**Calculated Debye temperature, longitudinal speed of sound and shear modulus for crystals of space group C2**

Below are Debye temperature, longitudinal speed of sound and shear modulus for 15 crystals of space group C2. Every value comes from MACE-MPA-0 calculations done in MACE 0.3.16.

| crystal | elastic Debye temperature (K) | longitudinal speed of sound (km/s) | shear modulus (GPa) |
|---|---|---|---|
| Fe6CoNiB8 | 767.78 | 7.94 | 152.4 |
| Na2AlGaSi4O12 | 678.66 | 7.82 | 71.0 |
| ZrNbSi2Ge2 | 513.59 | 6.76 | 101.7 |
| Mg3ZnGe4O12 | 541.75 | 6.60 | 61.1 |
| LaYSi2O7 | 458.60 | 6.57 | 46.7 |
| GaB6As | 434.18 | 6.26 | 33.0 |
| Zr6HfGeO16 | 360.93 | 5.98 | 37.0 |
| MgCdSi4Sn2O12 | 443.07 | 5.86 | 42.8 |
| CoNi3Pd2 | 371.15 | 5.26 | 65.6 |
| LaLuTa2O8 | 377.12 | 5.12 | 60.6 |
| GaWP | 343.16 | 4.85 | 68.7 |
| AuPd5C2 | 226.29 | 3.84 | 29.4 |
| Ga5Sb3N2 | 229.58 | 3.74 | 21.1 |
| Ge2SnO6 | 261.67 | 3.38 | 16.7 |
| WSi3O8 | 265.69 | 3.23 | 14.0 |

There is a general tendency for a higher longitudinal speed of sound to come with a higher shear modulus. Compared with GaWP, GaB6As has a higher longitudinal speed of sound, 6.26 km/s against 4.85 km/s, and nevertheless a lower shear modulus, 33.0 GPa against 68.7 GPa. One more exception: LaYSi2O7 has a higher longitudinal speed of sound than CoNi3Pd2 (6.57 km/s against 5.26 km/s), and yet its shear modulus of 46.7 GPa is lower than CoNi3Pd2's 65.6 GPa. Fe6CoNiB8 has the highest shear modulus of the set, 152.4 GPa, while the lowest shear modulus is that of WSi3O8, 14.0 GPa. Similar longitudinal speed of sound does not mean similar shear modulus here. Fe6CoNiB8 (7.94 km/s) and Na2AlGaSi4O12 (7.82 km/s) reach 152.4 GPa and 71.0 GPa respectively.